Below are 13 single layers with their ionisation energy, electron affinity and band gap, all computed at the rSCAN level using GPAW. Structural relaxation was done separately, with PBE+D3(BJ).

```
crystal  ionisation energy (eV)  electron affinity (eV)  band gap (eV)
CdCl2                     8.438                    3.88           4.56
BeCl2                     8.038                    1.56           6.48
PtO2                      7.453                    5.46           1.99
PtS2                      6.730                    4.72           2.01
MgI2                      6.713                    2.48           4.23
NiBr2                     6.623                    4.86           1.77
InSe                      6.342                    4.34           2.01
Bi2Se3                    6.220                    4.99           1.24
MoS2                      6.200                    4.34           1.86
PtSnSe4                   5.810                    4.80           1.01
LiCuBr2                   5.707                    2.87           2.84
MoSe2                     5.555                    3.93           1.62
WSe2                      5.322                    3.55           1.78
```

In this set, the band gap is largest for BeCl2 (6.48 eV) and smallest for PtSnSe4 (1.01 eV). Crystals with a larger electron affinity tend to have a smaller band gap. Despite an electron affinity of 5.46 eV, larger than the 3.93 eV of MoSe2, PtO2 has a band gap of 1.99 eV, which is larger than the 1.62 eV of MoSe2. Mean band gap: 1.53 eV for the 5 crystals that contain selenium, 3.22 eV for the others.